### Table of density and volume per atom for crystals of two elements

This table gives density and volume per atom for 9 crystals of two elements. The values are not measured. They were calculated with RPBE+D3, using VASP 6.6.1.

```
crystal             density (g/cm³)  volume per atom (Å³)
TaN (NiAs type)               15.02                 10.78
Ta2N (CdI2 type)              15.67                 13.28
Cu3Au (Cu3Au type)            11.96                 13.46
Nb2N (P-3m1)                   8.20                 13.49
TaF3 (ReO3 type)               5.57                 17.75
InPd (CsCl type)              10.17                 18.06
ZnS (wurtzite)                 4.12                 19.64
GaAs (wurtzite)                5.13                 23.41
CrBr2 (C2/m)                   4.23                 27.73
```

CrBr2 has the largest volume per atom, 27.73 Å³. TaN has the smallest, 10.78 Å³. In general, the density is lower where the volume per atom is larger, although there are exceptions.

Compare Ta2N and TaN. Ta2N has the larger volume per atom, 13.28 Å³ against 10.78 Å³. Its density, however, is higher: 15.67 g/cm³ against 15.02 g/cm³. The mean atomic mass explains the result. For Ta2N it is 125.30 u, and for TaN it is 97.48 u. Because density equals mean atomic mass over volume per atom, the heavier atoms make Ta2N the denser crystal, although each of its atoms takes up more room. For the 3 crystals that contain nitrogen, the mean volume per atom is 12.52 Å³, compared with 20.01 Å³ for the others.